Comparing electron affinity, ionisation energy and energy above the bulk across sheets that contain hafnium

This table gives calculated electron affinity, ionisation energy and energy above the bulk for 10 sheets that contain hafnium. All values come from PBE+D3(BJ) calculations that we run in GPAW.

| crystal | form | electron affinity (eV) | ionisation energy (eV) | energy above the bulk (J/m²) |
|---|---|---|---|---|
| HfTiS4 | 3 layers | 5.749 | 6.02 | 0.47 |
| HfSn3Se8 | 3 layers | 5.666 | 5.96 | 0.39 |
| HfSn2SeS5 | single layer | 5.531 | 6.12 | 0.33 |
| Hf2SnS6 | single layer | 5.448 | 6.53 | 0.35 |
| HfTiSe2S2 | single layer | 5.446 | 5.46 | 0.47 |
| ZrHfSe3S | 2 layers | 5.213 | 5.62 | 0.44 |
| Hf4Se3S5 | single layer | 5.157 | 5.88 | 0.41 |
| ZrHf2Se3S3 | single layer | 5.102 | 5.77 | 0.41 |
| Zr3HfSe8 | single layer | 5.005 | 5.87 | 0.40 |
| HfPt3Se8 | single layer | 4.593 | 5.22 | 0.50 |

The ionisation energy ranges from 5.22 eV for HfPt3Se8 up to 6.53 eV for Hf2SnS6. Most crystals follow one pattern here: the higher the energy above the bulk, the lower the ionisation energy. Compared with ZrHf2Se3S3, HfTiS4 goes against the trend. It has a higher energy above the bulk, 0.47 J/m² instead of 0.41 J/m², and still its ionisation energy of 6.02 eV is higher than the 5.77 eV of ZrHf2Se3S3. The 3 crystals that contain tin have a mean ionisation energy of 6.20 eV, while the others average 5.69 eV.